The following table gives calculated values for the electron affinity and band gap of 13 films with (100) faces that contain oxygen. The calculations were carried out in SIESTA 5.4.2 with PBEsol. These calculations start from crystal structures that had been relaxed with PBE.

| crystal | crystal structure | film | electron affinity (eV) | band gap (eV) |
|---|---|---|---|---|
| ZrHfO4(100) | Pmmn | 3.6 Å | 2.48 | 3.63 |
| SiO2(100) | Pna2_1 | 5.1 Å | 2.66 | 5.81 |
| Al2O3(100) | C2/m | 11.6 Å | 2.86 | 4.21 |
| ZrO2(100) | Pca2_1 | 10.6 Å | 3.35 | 3.64 |
| ZrTiO4(100) | C2/m | 5.1 Å | 3.53 | 2.22 |
| Sr2TiSnO6(100) | I4/m | 8.5 Å | 3.54 | 2.34 |
| InCu3O2(100) | P2 | 4.6 Å | 3.59 | 0.87 |
| AlGaO3(100) | C2/m | 11.8 Å | 4.07 | 2.84 |
| Ga2O3(100) | C2/m | 18.2 Å | 5.25 | 1.82 |
| SiGeO4(100) | P-42_1m | 8.7 Å | 5.61 | 2.61 |
| ZnSnO3(100) | C2/m | 12.6 Å | 5.72 | 0.45 |
| AlGaWO6(100) | P-42_1m | 6.9 Å | 5.77 | 1.87 |
| TiSiO4(100) | Cmmm | 12.6 Å | 6.28 | 1.28 |

The electron affinity ranges from 2.48 eV for ZrHfO4(100) to 6.28 eV for TiSiO4(100). There is a general tendency for the band gap to be smaller where the electron affinity is larger.

Not every crystal fits this picture. For AlGaO3(100) the electron affinity is 4.07 eV, which is larger than the 3.53 eV of ZrTiO4(100), but for ZrTiO4(100) the band gap is 2.22 eV, and that of AlGaO3(100), 2.84 eV, is larger. If we separate the 3 crystals that contain zirconium from the rest, we find an average electron affinity of 3.12 eV for this group and 4.54 eV for the remaining crystals. A similar electron affinity does not imply a similar band gap, as SiGeO4(100) (5.61 eV, 2.61 eV) and ZnSnO3(100) (5.72 eV, 0.45 eV) show.